Computed formation energy, effective electron mass, volume per atom and minimum direct gap for crystals of four elements

This report covers 9 crystals of four elements. Their formation energy, effective electron mass, volume per atom and minimum direct gap were obtained from r2SCAN+rVV10 calculations carried out in VASP 6.6.1 and are given in the following table.

```
crystal,structure,formation energy (eV/atom),electron mass (mₑ),volume per atom (Å³),minimum direct gap (eV)
Ga3AsSeS2,Cm,-0.141,0.4,23.1,0.568
GaB5P3N3,Amm2,-0.152,0.2,13.2,0.794
ScGe2SbTe5,P3m1,-0.437,0.3,29.0,0.414
HfPt2SnSe8,P2/m,-0.681,0.4,23.8,0.991
HfPt2SnS8,P2/m,-0.834,0.5,20.8,1.378
LiScRhSb,F-43m,-0.943,0.5,16.4,1.350
Sc3Al2InN6,C2,-1.551,0.5,10.6,2.156
LaNbPb2O6,Pmm2,-2.465,0.4,17.0,2.294
KNaTa2O6,Amm2,-2.976,0.4,12.5,2.842
```

A larger minimum direct gap is, for the most part, accompanied by a lower formation energy. The comparison of Ga3AsSeS2 with ScGe2SbTe5 runs against this tendency. Although the minimum direct gap of Ga3AsSeS2 is larger, at 0.568 eV compared with 0.414 eV, its formation energy of −0.141 eV/atom is higher than the −0.437 eV/atom of ScGe2SbTe5.